We ran r2SCAN in the unnamed code on 7 crystals of space group P4mm. What came out is the lattice parameter c and volume per atom you see in the table. One column doesn't come from the calculations: the mean atomic mass. You get that from the formula.

```
crystal   c (Å)  mean atomic mass (u)  volume per atom (Å³)
BaTiO3     4.11                  46.6                12.979
BaTiS3     4.92                  56.3                22.647
PbTiO3     4.49                  60.6                13.245
AlCoCuRu   5.77                  62.6                12.255
TiPbS3     5.63                  70.2                24.526
BaTiSe3    5.19                  84.4                26.166
TiPbSe3    5.94                  98.4                28.515
```

Which crystal has the largest volume per atom? That's TiPbSe3, at 28.515 Å³. The smallest belongs to AlCoCuRu, at 12.255 Å³. Put the mean atomic mass next to the volume per atom. Mostly, when one goes up, so does the other. The trend isn't perfect. Compare AlCoCuRu with BaTiS3. Mean atomic mass: 62.6 u and 56.3 u. Volume per atom: 12.255 Å³ and 22.647 Å³. So AlCoCuRu has the higher mean atomic mass, but its volume per atom is smaller. Follow one element down its group: BaTiO3 12.979 Å³, BaTiS3 22.647 Å³, BaTiSe3 26.166 Å³. The volume per atom increases at every step.